**Table of effective electron mass, density and effective hole mass for crystals that contain tin**

For this report I calculated the effective electron mass, density and effective hole mass of 9 crystals that contain tin with PBE, using ABINIT 10.8.3, and the results are collected in the table. I did not calculate the mean atomic mass, since it can be worked out from the chemical formula alone.

| crystal | electron mass (mₑ) | mean atomic mass (u) | density (g/cm³) | hole mass (mₑ) |
|---|---|---|---|---|
| CsSnBr3 (cubic perovskite) | 0.1 | 98.27 | 4.00 | 0.07 |
| ScSnSe2I (I-4m2) | 0.2 | 89.70 | 4.36 | 0.33 |
| SnC7 (P-43m) | 0.5 | 25.35 | 5.17 | 0.37 |
| ZrSn3C4 (P-43m) | 0.4 | 61.92 | 6.20 | 0.74 |
| Zr3SnC4 (P-43m) | 0.3 | 55.05 | 5.50 | 1.00 |
| GeSnO4 (P-42_1m) | 0.2 | 42.56 | 6.35 | 1.50 |
| SnSiO4 (P-42_1m) | 0.3 | 35.13 | 5.76 | 1.58 |
| HfSnO4 (P-42_1m) | 0.4 | 60.20 | 7.89 | 1.77 |
| HfSi2SnO8 (I-4m2) | 0.4 | 40.11 | 6.04 | 2.40 |

- The density ranges from 4.00 g/cm³ for CsSnBr3 to 7.89 g/cm³ for HfSnO4.
- When I compared the density with the effective hole mass, a higher density was most of the time linked to a larger effective hole mass.
- I noticed at least one case that does not fit. With 6.20 g/cm³, the density of ZrSn3C4 is higher than the 5.76 g/cm³ of SnSiO4, but the effective hole mass of ZrSn3C4 is smaller, at 0.74 mₑ against 1.58 mₑ.
- The comparison of GeSnO4 with HfSi2SnO8 breaks the tendency too: GeSnO4 has a higher density, 6.35 g/cm³ rather than 6.04 g/cm³, but an effective hole mass that is smaller, 1.50 mₑ rather than 2.40 mₑ.